Crystals of space group Cmmm: volume per atom and density

I run PBEsol+D4 calculations in GPAW for 9 crystals of space group Cmmm, and the table shows the resulting volume per atom and density. The column with the mean atomic mass needs no calculation beyond the formula.

```
crystal	volume per atom (Å³)	mean atomic mass (u)	density (g/cm³)
TaW	16.4	182.4	18.5
WMo	15.3	139.9	15.2
NbW	16.2	138.4	14.2
TiW	15.4	115.9	12.5
NbRu	15.2	97.0	10.6
CuPd	13.1	85.0	10.8
Ge	17.9	72.6	6.7
TiNb	16.7	70.4	7.0
TiSi	13.9	38.0	4.5
```

The volume per atom tells you little about the mean atomic mass here. The two show no clear link in this table. The volume per atom ranges from 13.1 Å³ for CuPd up to 17.9 Å³ for Ge.